Bulk modulus and shear modulus of crystals that contain cobalt

Using UPET 0.3.1 with PET-OMat-S, the bulk modulus and shear modulus were calculated for 12 crystals that contain cobalt. The table shows the results. Unlike the other columns, the mean atomic mass is not calculated but taken from the formula.

\begin{tabular}{lrrr}
\hline
crystal & bulk modulus (GPa) & shear modulus (GPa) & mean atomic mass (u) \\
\hline
Ta4Co2WMo (P4/nmm) & 202.98 & 87.26 & 140.2 \\
Co5RuW2 (Amm2) & 257.28 & 136.04 & 95.4 \\
TiTa2Co8Ir (Cm) & 210.01 & 119.38 & 89.5 \\
Co3Pd2 (P-3m1) & 181.27 & 61.99 & 77.9 \\
MnCrCoRh (P4/mmm) & 197.47 & 80.33 & 67.2 \\
Al4CoNi2Ir (Pmmm) & 174.53 & 75.70 & 59.6 \\
VFe5Co4 (P4/mmm) & 174.21 & 73.06 & 56.6 \\
Ti4CoNiCu2 (P4mm) & 136.21 & 60.77 & 54.5 \\
SrCoGe2O6 (C2/c) & 93.39 & 44.93 & 38.8 \\
Na3In2CoO6 (C2/m) & 90.26 & 59.92 & 37.8 \\
CaMgAl8Co2 (Cmmm) & 64.55 & 37.48 & 33.2 \\
Al2CoNiO6 (R3) & 201.13 & 108.98 & 26.8 \\
\hline
\end{tabular}

In most cases, a crystal with a higher bulk modulus also has a higher shear modulus. Against this tendency, Ta4Co2WMo has a higher bulk modulus than Al2CoNiO6 (202.98 GPa against 201.13 GPa) and still a lower shear modulus (87.26 GPa against 108.98 GPa). Co5RuW2 has the highest shear modulus in the table, 136.04 GPa, and CaMgAl8Co2 the lowest, 37.48 GPa.